Degree of spin polarisation near the Fermi level, density of states near the Fermi level and maximum atomic spin moment of crystals of two elements

The table below lists the degree of spin polarisation near the Fermi level, density of states near the Fermi level and maximum atomic spin moment of 9 crystals of two elements. All values were calculated with WC in FLEUR. The crystal structures used here were relaxed beforehand with a different method, PBE.

```
crystal,structure,degree of spin polarisation (%),DOS within 0.2 eV of the Fermi level (states/eV per atom),max. spin moment of an atom (μB)
FeRu,CsCl type,14,1.38,2.522
Ni7Pt,Fm-3m,76,1.64,0.787
MnNi3,Cu3Au type,7,1.08,3.138
MnNi,P4/mmm,58,0.71,3.483
AlFe3,Fm-3m,47,0.91,2.397
VPt3,Cu3Au type,72,1.14,1.424
Ni3Pd5,Cmm2,75,1.64,0.927
FePb,P2_13,56,1.14,2.560
MnFe7,P2/m,45,0.98,2.294
```

There is a tendency in the table: where the density of states near the Fermi level is higher, the maximum atomic spin moment is usually smaller. It is a tendency, not a strict law, so some crystals may not follow it. One exception is given by FePb and MnFe7, with values of density of states near the Fermi level of 1.14 states/eV per atom and 0.98 states/eV per atom and values of maximum atomic spin moment of 2.560 μB and 2.294 μB. Here the crystal with the higher density of states near the Fermi level, FePb, has the larger maximum atomic spin moment.